Computed minimum direct gaps for crystals that contain titanium

For this sheet I ran WC calculations in FLEUR MaX-R8.1 on 14 crystals that contain titanium. The table gives the resulting minimum direct gaps. Before these calculations, I relaxed the crystal structures with PBE. The column of mean atomic mass needs no calculation, since the formula determines it.

```
crystal      structure  mean atomic mass (u)  minimum direct gap (eV)
HfTiPb2O6         Amm2                 73.68                    2.727
ZrTiPb2O6         I4/m                 64.95                    2.261
La2TiPbO6          R-3                 62.89                    2.188
PbTiO3            P4mm                 60.61                    2.811
HfTiO4           P-4m2                 48.39                    2.372
Sr2ZrTiO6        Fm-3m                 41.03                    2.358
BaCaTi2O6       P4/mmm                 36.91                    2.000
SrTiO3            Amm2                 36.70                    2.477
ZrTiO4           I-4m2                 33.85                    2.459
ZrTiO4           P-4m2                 33.85                    2.401
Ca2ZrTiO6        Fm-3m                 31.52                    2.403
TiC        zinc blende                 29.94                    0.396
CaTiO3             R3m                 27.19                    3.071
TiSiO4            Cmmm                 23.32                    1.033
```

Sorting the crystals by minimum direct gap does not bring their mean atomic mass into any recognisable order. Among these crystals, the minimum direct gap of CaTiO3 is largest, at 3.071 eV, while that of TiC is smallest, at 0.396 eV.

I cannot tell from these calculations whether every crystal here can actually be made. Some of them are known only on paper.